For 15 crystals of space group P3m1, I give the minimum direct gaps below. These are calculated values, obtained with LDA as implemented in Quantum ESPRESSO. All calculations start from structures relaxed with PBEsol. I took the mean atomic mass from the formula, not from the calculations.

| crystal | minimum direct gap (eV) | mean atomic mass (u) |
|---|---|---|
| Cd2SeS | 0.48 | 84 |
| AlGaInN3 | 0.84 | 42 |
| ScB3N4 | 1.81 | 17 |
| YScInN3 | 1.95 | 48 |
| Ga3As2P | 0.61 | 65 |
| Al2GaN3 | 3.06 | 28 |
| Al2GaAs3 | 0.92 | 58 |
| Al2GaSb3 | 0.37 | 81 |
| Mg3HgSeS3 | 1.06 | 56 |
| Al3BAs2P2 | 0.59 | 38 |
| Zn3HgSeS3 | 0.56 | 71 |
| Al3AsP2 | 2.28 | 36 |
| Al2GaP3 | 1.92 | 36 |
| ScAl3N4 | 2.95 | 23 |
| MgZnSe2 | 1.44 | 62 |

- I find the largest minimum direct gap for Al2GaN3 (3.06 eV) and the smallest for Al2GaSb3 (0.37 eV).
- The minimum direct gap and the mean atomic mass tend to move in opposite directions in this table.
- Compare MgZnSe2 with Al3BAs2P2: MgZnSe2 has the larger minimum direct gap (1.44 eV versus 0.59 eV), but a mean atomic mass (62 u) that is higher than that of Al3BAs2P2 (38 u).
- Likewise, Al3AsP2 and ScB3N4 do not follow the pattern. The larger minimum direct gap belongs to Al3AsP2 (2.28 eV vs. 1.81 eV for ScB3N4), while the mean atomic mass of Al3AsP2, 36 u, is higher than that of ScB3N4, 17 u.
- For the 5 entries that contain nitrogen, the mean minimum direct gap comes to 2.12 eV. For the others it is 1.02 eV.
- The series Al2GaN3 3.06 eV, Al2GaP3 1.92 eV, Al2GaAs3 0.92 eV, Al2GaSb3 0.37 eV varies a single element down its group. The minimum direct gap falls throughout.